# Calculated density and volume per atom of crystals of three elements

Table entries give the density and volume per atom for 11 crystals of three elements. These values come from SevenNet-0 calculations carried out in SevenNet. The mean atomic mass is determined by the formula and does not depend on the calculations.

```json
[
  {"crystal": "GaAlN2", "structure": "Cm", "density (g/cm³)": 4.64, "volume per atom (Å³)": 11.2, "mean atomic mass (u)": 31.18},
  {"crystal": "Y2SO2", "structure": "P-3m1", "density (g/cm³)": 4.78, "volume per atom (Å³)": 16.8, "mean atomic mass (u)": 48.37},
  {"crystal": "InPN2", "structure": "P3m1", "density (g/cm³)": 4.88, "volume per atom (Å³)": 14.8, "mean atomic mass (u)": 43.45},
  {"crystal": "CdSiO3", "structure": "C2/m", "density (g/cm³)": 5.71, "volume per atom (Å³)": 11.0, "mean atomic mass (u)": 37.70},
  {"crystal": "AlAgO2", "structure": "P6_3/mmc", "density (g/cm³)": 6.07, "volume per atom (Å³)": 11.4, "mean atomic mass (u)": 41.71},
  {"crystal": "BaAg2Se2", "structure": "P-3m1", "density (g/cm³)": 6.22, "volume per atom (Å³)": 27.3, "mean atomic mass (u)": 102.20},
  {"crystal": "Zr2VN3", "structure": "Immm", "density (g/cm³)": 6.78, "volume per atom (Å³)": 11.2, "mean atomic mass (u)": 45.90},
  {"crystal": "Mn3ZnC", "structure": "Pm-3m", "density (g/cm³)": 6.91, "volume per atom (Å³)": 11.6, "mean atomic mass (u)": 48.44},
  {"crystal": "Mn3SnC", "structure": "Pm-3m", "density (g/cm³)": 8.31, "volume per atom (Å³)": 11.8, "mean atomic mass (u)": 59.11},
  {"crystal": "LuNi4As2", "structure": "P4_2/mnm", "density (g/cm³)": 9.57, "volume per atom (Å³)": 13.9, "mean atomic mass (u)": 79.94},
  {"crystal": "NiPtGe", "structure": "P4/nmm", "density (g/cm³)": 12.95, "volume per atom (Å³)": 13.9, "mean atomic mass (u)": 108.80}
]
```

Crystals with a higher mean atomic mass tend to have a higher density as well. The tendency does not hold for Y2SO2 and AlAgO2. Of the two, Y2SO2 has the higher mean atomic mass, at 48.37 u compared with 41.71 u. Its density, however, is lower: 4.78 g/cm³ compared with 6.07 g/cm³. The density of Y2SO2 is lower than that of AlAgO2 despite its heavier atoms. The explanation lies in the volume per atom. For Y2SO2 it is 16.8 Å³, and for AlAgO2 it is 11.4 Å³. Density is the mean atomic mass divided by this volume, so the larger volume of Y2SO2 accounts for the difference. The density ranges from 4.64 g/cm³ for GaAlN2 to 12.95 g/cm³ for NiPtGe.